Calculated bulk modulus and Poisson's ratio of crystals that contain oxygen

The table gives bulk modulus and Poisson's ratio for 11 crystals that contain oxygen, calculated with MACE-MPA-0 in MACE. Unlike the other columns, mean atomic mass follows from the formula alone.

\begin{tabular}{lrrr}
\hline
crystal & bulk modulus (GPa) & Poisson's ratio & mean atomic mass (u) \\
\hline
CdCoO2 (R3m) & 116 & 0.4124 & 50.84 \\
ZnCdNiO3 (Imm2) & 105 & 0.4026 & 47.41 \\
Zn5CuO6 (Cm) & 127 & 0.3781 & 40.54 \\
Zr2HfSiO8 (Pmmm) & 209 & 0.3601 & 43.08 \\
Zn2SiO4 (Pbam) & 174 & 0.3446 & 31.83 \\
La2ScAlO6 (R-3) & 174 & 0.3235 & 44.58 \\
InCuSi2O6 (R3) & 165 & 0.3181 & 33.05 \\
Mg2Sc6O (Fm-3m) & 71 & 0.3072 & 37.15 \\
MgTa2SiO8 (P2) & 186 & 0.2905 & 45.19 \\
Sc2O3 (R-3c) & 163 & 0.2821 & 27.58 \\
Ba2LuNbO6 (Fm-3m) & 144 & 0.2620 & 63.85 \\
\hline
\end{tabular}

The lowest bulk modulus is that of Mg2Sc6O, 71 GPa. The highest is that of Zr2HfSiO8, 209 GPa. The bulk modulus and the Poisson's ratio show no obvious connection here. The 4 crystals that contain silicon have a mean bulk modulus of 184 GPa. The others average 129 GPa.